**Defect formation energy, maximum shift of a host atom and density of states near the Fermi level for a set of point defects in crystals that contain zirconium**

The defect formation energy, maximum shift of a host atom and density of states near the Fermi level of 9 point defects in crystals that contain zirconium were obtained from r2SCAN+D3(BJ)-ATM calculations run in the unnamed code, and the results are tabulated here.

| crystal | crystal structure | defect | defect formation energy (eV) | max. shift of a host atom (Å) | DOS within 0.4 eV of the Fermi level (states/eV per atom) |
|---|---|---|---|---|---|
| ZrHfTe2Se2 | P2/m | Kr interstitial, cell of 25 atoms | 3.7 | 1.56 | 0.11 |
| Zr3Ti3SiGe2 | P-62m | Ge vacancy, cell of 26 atoms | 4.5 | 0.04 | 0.66 |
| Zr3CN | R-3 | C-on-N antisite, cell of 30 atoms | 2.1 | 0.03 | 0.58 |
| ZrPdAs | P-62m | As interstitial, cell of 28 atoms | 3.0 | 1.23 | 0.44 |
| Zr2PtIr3Si4 | P-4m2 | Zr interstitial, cell of 31 atoms | 4.6 | 0.99 | 0.36 |
| ZrAl3 | I4/mmm | C interstitial, cell of 41 atoms | 1.4 | 0.16 | 0.26 |
| Zr3TiTe7Se | P3m1 | Te vacancy (site 4 of 7), cell of 35 atoms | 2.8 | 0.32 | 0.49 |
| Zr3InN2 | P6_3/mmc | N vacancy, cell of 35 atoms | 3.9 | 0.08 | 0.46 |
| Zr2HfTiSi4 | Pm | Si vacancy (site 1 of 4), cell of 31 atoms | 2.9 | 0.11 | 0.44 |

The calculated maximum shift of a host atom was largest for the Kr interstitial in ZrHfTe2Se2 (1.56 Å) and smallest for the C-on-N antisite in Zr3CN (0.03 Å). Crystals with a higher density of states near the Fermi level mostly had a smaller maximum shift of a host atom. One counterexample was the As interstitial in ZrPdAs, whose density of states near the Fermi level of 0.44 states/eV per atom was higher than that of the C interstitial in ZrAl3, at 0.26 states/eV per atom. Its maximum shift of a host atom, 1.23 Å, was nevertheless larger than the 0.16 Å found for the C interstitial in ZrAl3. A further exception was found for the Te vacancy in Zr3TiTe7Se and the Si vacancy in Zr2HfTiSi4: the Te vacancy in Zr3TiTe7Se had the higher density of states near the Fermi level (0.49 states/eV per atom against 0.44 states/eV per atom), yet its maximum shift of a host atom was larger than that of the Si vacancy in Zr2HfTiSi4 (0.32 Å against 0.11 Å). Only neutral defects were considered, and their energies assumed exchange of atoms with the pure elements.